# Crystals of space group P4mm that contain ruthenium compared by c-axis product of resistivity and mean free path, mean nearest-neighbour distance and basal-plane Drude plasma energy

We calculated the c-axis product of resistivity and mean free path, mean nearest-neighbour distance and basal-plane Drude plasma energy of 9 crystals of space group P4mm that contain ruthenium with r2SCAN, using the unnamed code, and collect the values below.

\begin{tabular}{lrrr}
\hline
crystal & c-axis product of resistivity and mean free path (×10⁻¹⁶ Ω m²) & mean nearest-neighbour distance (Å) & basal-plane Drude plasma energy (eV) \\
\hline
HfTaNbRu3 & 8.542 & 2.72 & 4.15 \\
ZrTaNbRu3 & 7.695 & 2.72 & 4.46 \\
TiTaAlRu & 21.153 & 2.70 & 4.72 \\
TiTaNbRu3 & 9.094 & 2.67 & 4.69 \\
TaCuRhRu & 22.608 & 2.62 & 4.22 \\
NbGaRhRu & 12.798 & 2.62 & 4.94 \\
IrRuSiGe & 9.838 & 2.54 & 6.12 \\
AlCuIrRu & 23.371 & 2.53 & 4.80 \\
Al3NiCuRu & 14.024 & 2.52 & 5.58 \\
\hline
\end{tabular}

Crystals with a larger mean nearest-neighbour distance mostly have a lower basal-plane Drude plasma energy. An exception appears between TiTaAlRu (mean nearest-neighbour distance 2.70 Å, basal-plane Drude plasma energy 4.72 eV) and TaCuRhRu (mean nearest-neighbour distance 2.62 Å, basal-plane Drude plasma energy 4.22 eV). The mean nearest-neighbour distance is larger for TiTaAlRu, but its basal-plane Drude plasma energy is higher.